The table below lists the mean nearest-neighbour distance, energy above the bulk and band gap of 8 sheets that contain germanium, calculated with rVV10 in the unnamed plane-wave code.

```
crystal,form,mean nearest-neighbour distance (Å),energy above the bulk (J/m²),band gap (eV)
MnGeTe3,single layer,2.66,0.44,0.0
Ge2Sb4Te7Se,2 layers,3.00,0.47,0.0
GeSb2Te4,2 layers,3.02,0.52,0.0
GeBiTe3,4 layers,2.73,0.38,0.2
GeSnSe2,3 layers,2.67,0.56,0.5
Sc2Ge2Se5,single layer,2.76,0.35,1.0
Ge3SnSe2S2,2 layers,2.54,0.58,1.1
GeS,4 layers,2.48,0.52,1.5
```

If the crystals are compared in pairs, the one with the larger band gap usually has the smaller mean nearest-neighbour distance. Sc2Ge2Se5 and MnGeTe3 go against this tendency. The band gap is larger for Sc2Ge2Se5 (1.0 eV) than for MnGeTe3 (0.0 eV), whereas the mean nearest-neighbour distance of Sc2Ge2Se5, 2.76 Å, is larger than that of MnGeTe3, 2.66 Å. Averaged over the 4 crystals that contain tellurium, the band gap is 0.1 eV. The remaining crystals average 1.0 eV.